### Computed surface energy, mean nearest-neighbour distance, minimum direct gap and electron affinity across films with (11-20) faces

We report here the surface energy, mean nearest-neighbour distance, minimum direct gap and electron affinity of 14 films with (11-20) faces. Each value comes from a PBEsol calculation run in VASP.

```
crystal	crystal structure	film	surface energy (J/m²)	mean nearest-neighbour distance (Å)	minimum direct gap (eV)	electron affinity (eV)
MgZnCd3Te5(11-20)	R3m	4.5 Å	0.2	2.686	2.20	3.304
Mg2AsCl(11-20)	R3m	6.5 Å	0.2	2.533	0.64	3.991
ZnCd4Te4Se(11-20)	R3m	8.9 Å	0.3	2.669	1.40	3.950
Ag2BrCl(11-20)	R-3m	7.9 Å	0.3	2.630	0.97	4.673
PbS(11-20)	P6_3mc	8.2 Å	0.3	2.743	1.11	3.623
ScTlSe2(11-20)	R-3m	3.9 Å	0.4	2.698	1.98	3.601
CaZn2Sb2(11-20)	P-3m1	4.4 Å	0.5	2.724	1.55	3.356
In2AsN(11-20)	R3m	5.8 Å	0.6	2.244	0.63	4.593
Ga5As4P(11-20)	R3m	7.9 Å	0.7	2.405	1.40	4.094
Al3Ga2As5(11-20)	R3m	8.0 Å	0.8	2.438	1.40	4.245
NaNbO3(11-20)	R3c	5.5 Å	0.8	1.970	3.38	2.496
Ga2CuAgO4(11-20)	P-6m2	6.0 Å	1.0	1.885	0.58	4.357
AlGaIn2O6(11-20)	R-3	10.5 Å	1.0	1.931	1.44	5.194
La2ZnNiO6(11-20)	R-3	5.5 Å	1.1	1.955	0.33	5.748
```

Among these crystals, La2ZnNiO6(11-20) has the largest electron affinity (5.748 eV), while NaNbO3(11-20) has the smallest (2.496 eV). There is a general tendency for the minimum direct gap to be smaller in crystals whose electron affinity is larger. Against this trend, AlGaIn2O6(11-20) has a larger electron affinity than Mg2AsCl(11-20) (5.194 eV versus 3.991 eV), and still the minimum direct gap of AlGaIn2O6(11-20) is larger: 1.44 eV against 0.64 eV.